Computed band gap, electron affinity and ionisation energy for single layers

The band gap, electron affinity and ionisation energy of the 16 single layers in the following table are calculated values, obtained with r2SCAN as implemented in the unnamed plane-wave code.

| crystal | band gap (eV) | electron affinity (eV) | ionisation energy (eV) |
|---|---|---|---|
| AlCl3 | 6.31 | 2.00 | 8.3 |
| AlClO | 6.85 | 1.38 | 8.2 |
| BiBrO | 2.85 | 4.75 | 7.6 |
| Cd2PbBr6 | 3.84 | 3.40 | 7.2 |
| Y2MgH8 | 3.20 | 3.88 | 7.1 |
| Zr3TiS8 | 1.06 | 5.60 | 6.7 |
| WO2 | 1.51 | 5.04 | 6.6 |
| SiSe2 | 3.10 | 3.11 | 6.2 |
| LaTe2I2 | 1.35 | 4.61 | 6.0 |
| MgSnP2S6 | 2.14 | 3.76 | 5.9 |
| ZrSe3 | 0.96 | 4.71 | 5.7 |
| Ga3AlN4 | 3.00 | 2.53 | 5.5 |
| ZnSn2O3 | 2.43 | 2.83 | 5.3 |
| Ga2Sb4Te9 | 0.46 | 4.49 | 5.0 |
| HfTiSi2Te8 | 0.83 | 4.07 | 4.9 |
| WTe2 | 1.11 | 3.74 | 4.9 |

The electron affinity ranges from 1.38 eV for AlClO up to 5.60 eV for Zr3TiS8. There is a general tendency for the electron affinity to be smaller in crystals whose band gap is larger. The tendency does not hold for every pair. BiBrO has the larger band gap (2.85 eV against 1.11 eV for WTe2), yet its electron affinity of 4.75 eV is larger than that of WTe2, at 3.74 eV. For the 3 crystals that contain aluminium, the mean electron affinity comes to 1.97 eV, and for the others to 4.15 eV.